## Crystals that contain lead and their calculated formation energy, static permittivity and mean nearest-neighbour distance

The following table contains formation energy, static permittivity and mean nearest-neighbour distance for 13 crystals that contain lead. The values were calculated with VASP at the PBE level.

```
crystal            formation energy (eV/atom)  static relative permittivity  mean nearest-neighbour distance (Å)
Ti2GePbO6 (I4mm)                        −2.29                          47.9                                 1.95
SrTi2PbO6 (I4mm)                        −2.74                          94.5                                 2.03
ZrTiPb2O6 (Pmm2)                        −2.40                         144.5                                 2.05
Sr2TiPbO6 (Amm2)                        −2.37                          48.3                                 2.08
Sr2TiPbO6 (P4mm)                        −2.38                          30.5                                 2.11
La2TiPbO6 (R-3)                         −2.82                         114.2                                 2.13
SnPbBi2O6 (R-3)                         −1.27                          55.3                                 2.20
Ca2PbO4 (Pbam)                          −2.16                          15.3                                 2.25
Ba4SnPbO8 (Cmmm)                        −2.19                          27.6                                 2.25
Ba2PbO4 (Pbam)                          −1.97                          20.0                                 2.37
MgPbTeSe (P3m1)                         −0.65                          10.2                                 2.75
CdPbTeSe (Pmm2)                         −0.39                          12.7                                 2.83
Cs8BaPbBr12 (R-3)                       −1.84                           8.6                                 3.35
```

- Among the crystals listed, ZrTiPb2O6 has the highest static permittivity, at 144.5, and Cs8BaPbBr12 the lowest, at 8.6.
- Crystals with a larger mean nearest-neighbour distance tend to have a lower static permittivity.
- An exception is formed by La2TiPbO6 and Ti2GePbO6: the mean nearest-neighbour distance of La2TiPbO6 (2.13 Å) is larger than that of Ti2GePbO6 (1.95 Å), yet its static permittivity (114.2) is higher than that of Ti2GePbO6 (47.9).
- The mean static permittivity amounts to 80.0 among the 6 crystals that contain titanium and to 21.4 among the rest.
- Although ZrTiPb2O6 and Sr2TiPbO6 (Amm2) have almost equal mean nearest-neighbour distances, 2.05 Å and 2.08 Å, their static permittivities are clearly different, at 144.5 and 48.3.